**Calculated band gaps of crystals of space group Cc**

For 11 crystals of space group Cc we collect here the band gaps, obtained from calculations with PBEsol in VASP. The crystal structures had been relaxed beforehand with PBE. The mean atomic mass column needs no calculation, since it is fixed by the formula of each crystal.

| crystal | band gap (eV) | mean atomic mass (u) |
|---|---|---|
| Li2VO3 | 0.00 | 18.80 |
| W2CO | 0.00 | 98.92 |
| Nb4AsP3 | 0.00 | 67.43 |
| MgMnZnN3 | 0.00 | 31.11 |
| Au2BiSbTe4 | 0.00 | 154.38 |
| Ag2GeS3 | 0.26 | 64.09 |
| AlGa2As3 | 0.59 | 65.20 |
| Au2BiSbSe4 | 0.75 | 130.07 |
| Au2BiSbS4 | 1.21 | 106.61 |
| Lu4NbInO10 | 2.97 | 66.72 |
| SiGeO4 | 4.28 | 27.45 |

No clear connection between the band gap and the mean atomic mass emerges from these data.

It is well known that PBEsol usually underestimates band gaps compared with measurement.